# Crystals of space group P3m1: calculated Young's modulus, mean nearest-neighbour distance, maximum zone-centre phonon frequency without LO shift and formation energy

Here we give the Young's modulus, mean nearest-neighbour distance, maximum zone-centre phonon frequency without LO shift and formation energy for 16 crystals of space group P3m1. These are calculated values, obtained with PET-OMat-S+D3(BJ) in UPET 0.3.1.

| crystal | Young's modulus (GPa) | mean nearest-neighbour distance (Å) | max. phonon at Γ, no LO shift (cm⁻¹) | formation energy (eV/atom) |
|---|---|---|---|---|
| Si3PbC4 | 298.2 | 1.91 | 901.84 | 0.334 |
| HfSiC2 | 105.9 | 1.98 | 877.98 | -0.138 |
| Ga4In2Sb3As3 | 71.6 | 2.55 | 252.80 | -0.138 |
| HgPbSe2 | 18.9 | 2.72 | 168.23 | -0.148 |
| Al2GaSbAs2 | 87.0 | 2.49 | 368.49 | -0.229 |
| Ga5InP6 | 108.9 | 2.38 | 387.61 | -0.342 |
| Ga8TeSe7 | 44.7 | 2.48 | 295.27 | -0.513 |
| In4SeS3 | 39.6 | 2.57 | 284.58 | -0.571 |
| Ga8Se5S3 | 51.3 | 2.43 | 326.25 | -0.609 |
| GaInS2 | 49.4 | 2.44 | 329.51 | -0.636 |
| Al4TeSeS2 | 44.2 | 2.44 | 463.76 | -0.638 |
| Zn3TeS2 | 71.3 | 2.37 | 328.92 | -0.645 |
| MgZn2Cd3S6 | 54.7 | 2.41 | 386.04 | -0.859 |
| Zn2BrCl3 | 30.5 | 2.50 | 267.71 | -1.264 |
| YScInN3 | 255.4 | 2.31 | 592.61 | -1.285 |
| Hf2Se3S | 67.9 | 2.62 | 303.17 | -1.430 |

HgPbSe2 and Si3PbC4 mark the lower and upper limits of the Young's modulus, with 18.9 GPa and 298.2 GPa respectively. Where the Young's modulus is higher, the maximum zone-centre phonon frequency without LO shift is usually higher too. Compare Ga4In2Sb3As3 and Al4TeSeS2. The Young's modulus of Ga4In2Sb3As3 (71.6 GPa) is higher than that of Al4TeSeS2 (44.2 GPa), but the maximum zone-centre phonon frequency without LO shift of Ga4In2Sb3As3 (252.80 cm⁻¹) is lower than that of Al4TeSeS2 (463.76 cm⁻¹). Mean Young's modulus: 44.4 GPa for the 6 crystals that contain selenium, 113.3 GPa for all others.